Calculated elastic constant C33 and elastic constant C44 for crystals that contain phosphorus

Using the unnamed code and HSE06, the elastic constant C33 and elastic constant C44 were calculated for 12 crystals that contain phosphorus, as listed in the table below.

| crystal | C33 (GPa) | C44 (GPa) |
|---|---|---|
| Ta6As5P (P-62m) | 412.8 | 202.42 |
| GaNi5P (P4/mmm) | 318.4 | 107.32 |
| GaRh5P (P4/mmm) | 347.7 | 104.70 |
| AlB2SbP2 (P3m1) | 273.6 | 72.20 |
| GaPd5P (P4/mmm) | 278.9 | 63.91 |
| Ga2CuPS2 (I-4m2) | 114.4 | 54.17 |
| Al3CuP2S2 (P-4m2) | 116.6 | 53.27 |
| Al3CuP2Se2 (P-4m2) | 109.0 | 47.55 |
| Ga2CuPSe2 (I-4m2) | 103.9 | 46.96 |
| Al3CuP2Te2 (P-4m2) | 99.0 | 42.52 |
| Sr2NiCuP2 (P-6m2) | 120.7 | 41.29 |
| GaIn3Sb2P2 (R3m) | 115.1 | 26.72 |

- The highest elastic constant C44 belongs to Ta6As5P, and the lowest to GaIn3Sb2P2.
- As a rule, the elastic constant C44 and the elastic constant C33 go up together here, though not in every case.
- Ga2CuPS2 does not fit this tendency. Its elastic constant C44 is higher than that of Sr2NiCuP2 (54.17 GPa against 41.29 GPa), yet its elastic constant C33 is lower (114.4 GPa against 120.7 GPa).
- Ga2CuPSe2 and GaIn3Sb2P2 are a further exception. Ga2CuPSe2 has the higher elastic constant C44 (46.96 GPa against 26.72 GPa), yet its elastic constant C33 is lower (103.9 GPa against 115.1 GPa).
- Splitting the table helps here: 6 crystals contain copper, with a mean elastic constant C44 of 47.63 GPa, against 96.21 GPa for the others.
- In the series Al3CuP2S2 53.27 GPa, Al3CuP2Se2 47.55 GPa, Al3CuP2Te2 42.52 GPa, only one element changes, moving down its group, and the elastic constant C44 goes down at every step.